**Crystals of space group P3m1 that contain selenium compared by volume per atom and band gap**

The rows hold 15 crystals of space group P3m1 that contain selenium. Their volume per atom and band gap are calculated values, obtained with LDA in GPAW 26.7.0. The mean atomic mass was not computed. It is read off the chemical formula. Band gaps from LDA are usually smaller than measured ones.

\begin{tabular}{lrrr}
\hline
crystal & volume per atom (Å³) & mean atomic mass (u) & band gap (eV) \\
\hline
Hg6Te2SeS3 & 27.975 & 136 & 0.00 \\
HgPbSeS & 30.568 & 130 & 0.32 \\
Cd3Te2Se & 30.645 & 112 & 0.19 \\
CdHgSeS & 25.819 & 106 & 0.00 \\
MgHg2SeS2 & 24.834 & 95 & 0.00 \\
NbMoTeSe3 & 20.975 & 92 & 0.00 \\
Cd6Te2SeS3 & 27.048 & 92 & 0.00 \\
Zr2Te2SeS & 25.188 & 91 & 0.00 \\
Ga3InTeSe3 & 25.816 & 86 & 0.00 \\
BeCdTeSe & 24.085 & 82 & 0.50 \\
WMoSeS3 & 17.546 & 76 & 0.68 \\
Zn6Te2SeS3 & 21.612 & 69 & 0.31 \\
Zn3SeS2 & 19.415 & 57 & 1.57 \\
MgZn2SeS2 & 20.594 & 50 & 1.78 \\
Mg3SeS2 & 22.941 & 36 & 2.66 \\
\hline
\end{tabular}

No crystal in the table exceeds Cd3Te2Se in volume per atom, at 30.645 Å³. None falls below WMoSeS3, at 17.546 Å³. Sort the rows by volume per atom, and the mean atomic mass mostly rises along with it. One exception is Mg3SeS2. Its volume per atom is larger than that of WMoSeS3, 22.941 Å³ against 17.546 Å³. Yet its mean atomic mass is lower, 36 u against 76 u. Replacing one element by the next in its group gives Zn6Te2SeS3 21.612 Å³, Cd6Te2SeS3 27.048 Å³, Hg6Te2SeS3 27.975 Å³. The volume per atom increases each time.